### Minimum direct gap and effective hole mass of crystals that contain arsenic

The minimum direct gap and effective hole mass of 18 crystals that contain arsenic were computed at the PBE+D3(BJ) level with GPAW. The table below collects the results. The crystal structures had been relaxed with PBEsol before these calculations. The mean atomic mass followed from the formula and was not part of the calculated results.

```
crystal     structure  minimum direct gap (eV)  mean atomic mass (u)  hole mass (mₑ)
In3AsP2          Imm2                    0.302                 80.22             0.1
Al3GaSb3As         Cm                    0.459                 73.86             0.1
Ga2InAsP2        Imm2                    0.779                 65.19             0.1
Al2SbAs        Pmn2_1                    0.924                 62.66             0.3
MgZnAsF          P3m1                    1.080                 45.90             0.6
AlGa2As2P        P3m1                    1.148                 57.87             0.2
Al6SbAs2P3         C2                    1.154                 43.87             0.3
Ga3AsP2          P3m1                    1.310                 57.67             0.2
Ga5As2P3           Cm                    1.327                 59.14             0.2
SrGa2As2       P2_1/c                    1.346                 75.38             0.6
AlGa2As2P          C2                    1.347                 57.87             0.2
Al5AsP4          Imm2                    1.413                 33.37             0.4
Al2GaAs3           Cc                    1.481                 58.08             0.2
Al3AsP2          Imm2                    1.565                 36.30             0.4
Al4AsP3            Cm                    1.697                 34.47             0.3
Al2InAsP2       I-4m2                    1.760                 50.94             0.2
Al5As2P3           Cm                    1.829                 37.77             0.3
Al3As2P          P3m1                    2.184                 43.63             0.3
```

The largest minimum direct gap was found for Al3As2P, at 2.184 eV. The smallest minimum direct gap belonged to In3AsP2, at 0.302 eV. Minimum direct gap and mean atomic mass tended to move in opposite directions: where the minimum direct gap was larger, the mean atomic mass was mostly lower. Al2GaAs3 and Al6SbAs2P3 did not follow this tendency. Al2GaAs3 had the larger minimum direct gap of the two (1.481 eV against 1.154 eV), but its mean atomic mass of 58.08 u was higher than the 43.87 u of Al6SbAs2P3. Of the entries, 3 contain antimony. Their mean minimum direct gap was 0.846 eV, compared with 1.371 eV for the others.